# How crystals of space group I4/mmm compare in bulk modulus and volume per atom

Calculations with r2SCAN in the unnamed code supply the bulk modulus and volume per atom of 10 crystals of space group I4/mmm, which the following table sets side by side.

| crystal | bulk modulus (GPa) | volume per atom (Å³) |
|---|---|---|
| Al2Ni5Pt | 207.89 | 11.7 |
| Ta8Cr | 205.54 | 17.3 |
| AlNi2 | 189.72 | 11.3 |
| TaNbGe | 184.26 | 17.3 |
| ThAl8Ni4 | 136.88 | 14.6 |
| Ti6Ta | 116.36 | 17.3 |
| ThAl8Cu4 | 114.47 | 15.4 |
| Ag8Sn | 96.41 | 18.0 |
| In | 41.68 | 26.3 |
| Na4MgTe2Cl2 | 28.52 | 25.7 |

Where the bulk modulus is higher, the volume per atom tends to be smaller. The trend does not hold for Ta8Cr and ThAl8Ni4. The bulk modulus of Ta8Cr (205.54 GPa) exceeds that of ThAl8Ni4 (136.88 GPa), while the volume per atom of Ta8Cr (17.3 Å³) is larger than the 14.6 Å³ of ThAl8Ni4.

The mean volume per atom reaches 12.5 Å³ in the 3 crystals that contain nickel and 19.6 Å³ in the remaining crystals. Between AlNi2, at 11.3 Å³, and In, at 26.3 Å³, lie the volumes per atom of all the other crystals.